# Calculated band gaps of crystals that contain sulfur

The table lists the band gaps of 10 crystals that contain sulfur, calculated with HSE03 in VASP. The crystal structures had been relaxed beforehand with LDA. The column of mean atomic mass follows from the chemical formula and was not calculated.

| crystal | structure | band gap (eV) | mean atomic mass (u) |
|---|---|---|---|
| ScPS4 | I-4 | 2.0 | 34.03 |
| La2S3 | Pnma | 1.4 | 74.80 |
| CdS | wurtzite | 2.1 | 72.23 |
| BiPS4 | I-4 | 1.4 | 61.37 |
| GeSeS | Cc | 2.3 | 61.22 |
| HfPbS3 | Pnma | 1.5 | 96.37 |
| HgS | wurtzite | 0.4 | 116.33 |
| ZnS | wurtzite | 3.5 | 48.72 |
| GeSeS | P1 | 2.2 | 61.22 |
| Cd6Hg2Te6SeS | R3m | 0.9 | 122.02 |

On the whole, a larger band gap goes with a lower mean atomic mass. GeSeS (Cc) and ScPS4 go against this tendency: GeSeS (Cc) has the larger band gap of the two (2.3 eV against 2.0 eV), yet its mean atomic mass, 61.22 u, is higher than that of ScPS4, 34.03 u. No crystal here exceeds ZnS in band gap, and none falls below HgS.